Using PET-OMat-S in UPET, we computed the volume per atom, transverse speed of sound and bulk modulus of 15 crystals that contain manganese. The table summarizes what came out.

| crystal | structure | volume per atom (Å³) | transverse speed of sound (km/s) | bulk modulus (GPa) |
|---|---|---|---|---|
| Mn4BC | P4/mcc | 8.706 | 3.6 | 248 |
| MnCo2NiB2 | Cm | 8.873 | 3.7 | 222 |
| MnFe2NiB2 | Fmm2 | 9.145 | 4.0 | 224 |
| MnCo3Ni | R3m | 10.844 | 3.3 | 139 |
| Mn2Re2O7 | Fd-3m | 12.096 | 3.2 | 165 |
| MnNi2Pt | R-3m | 12.855 | 2.4 | 155 |
| MnFe6PdPt2 | P4mm | 12.952 | 2.5 | 173 |
| TaMnO4 | C2/m | 13.298 | 3.0 | 147 |
| MnGa4Ir3 | Im-3m | 13.886 | 2.1 | 166 |
| Mn2CrSn | Heusler | 13.950 | 2.3 | 40 |
| HfMn3Fe3Ge6 | P2 | 13.954 | 3.1 | 131 |
| Ti2MnRh | P4/mmm | 13.997 | 3.2 | 185 |
| MnCuPt | P3m1 | 14.104 | 2.0 | 132 |
| NbMnAs2 | P-3m1 | 16.974 | 3.1 | 102 |
| KMnP2S7 | C2 | 24.875 | 1.8 | 14 |

The volume per atom spans a range from 8.706 Å³ for Mn4BC up to 24.875 Å³ for KMnP2S7. Sorting by volume per atom and by bulk modulus gives broadly opposite orders, since crystals with a larger volume per atom tend to have a lower bulk modulus. A counterexample: Ti2MnRh (volume per atom 13.997 Å³, bulk modulus 185 GPa) and MnCo3Ni (volume per atom 10.844 Å³, bulk modulus 139 GPa). The volume per atom of Ti2MnRh is larger, yet its bulk modulus is higher. Although the volume per atom of Mn2CrSn (13.950 Å³) almost matches that of Ti2MnRh (13.997 Å³), the bulk modulus does not: 40 GPa against 185 GPa. The 3 crystals that contain boron have a mean volume per atom of 8.908 Å³. The others average 14.482 Å³.